The table below lists the elastic constant C44 and elastic constant C13 of 14 crystals of two elements, all calculated with WC in SIESTA.

<table>
<tr><th>crystal</th><th>structure</th><th>C44 (GPa)</th><th>C13 (GPa)</th></tr>
<tr><td>VN</td><td>WC type</td><td>288</td><td>146.0</td></tr>
<tr><td>SiC</td><td>P6_3mc</td><td>160</td><td>53.9</td></tr>
<tr><td>AlF3</td><td>ReO3 type</td><td>115</td><td>90.4</td></tr>
<tr><td>RuO2</td><td>rutile</td><td>115</td><td>221.6</td></tr>
<tr><td>NbAs</td><td>I4_1md</td><td>83</td><td>115.4</td></tr>
<tr><td>SrSi2</td><td>CdI2 type</td><td>45</td><td>31.9</td></tr>
<tr><td>SiGe</td><td>P-6m2</td><td>41</td><td>28.3</td></tr>
<tr><td>SrSe2</td><td>I4/mcm</td><td>26</td><td>24.9</td></tr>
<tr><td>LiPd</td><td>WC type</td><td>22</td><td>37.2</td></tr>
<tr><td>Li2Pt</td><td>P6/mmm</td><td>19</td><td>42.5</td></tr>
<tr><td>ZnSe</td><td>P4_2/mnm</td><td>18</td><td>47.4</td></tr>
<tr><td>GeS2</td><td>P3_121</td><td>16</td><td>8.0</td></tr>
<tr><td>HgTe</td><td>wurtzite</td><td>11</td><td>28.8</td></tr>
<tr><td>MgTe</td><td>wurtzite</td><td>10</td><td>27.8</td></tr>
</table>

The elastic constant C13 ranges from 8.0 GPa for GeS2 up to 221.6 GPa for RuO2. In most cases, a crystal whose elastic constant C13 is higher also has a higher elastic constant C44. Not every pair follows this. The elastic constant C44 of ZnSe (18 GPa) is lower than that of SiGe (41 GPa), even though ZnSe has a higher elastic constant C13, 47.4 GPa against 28.3 GPa.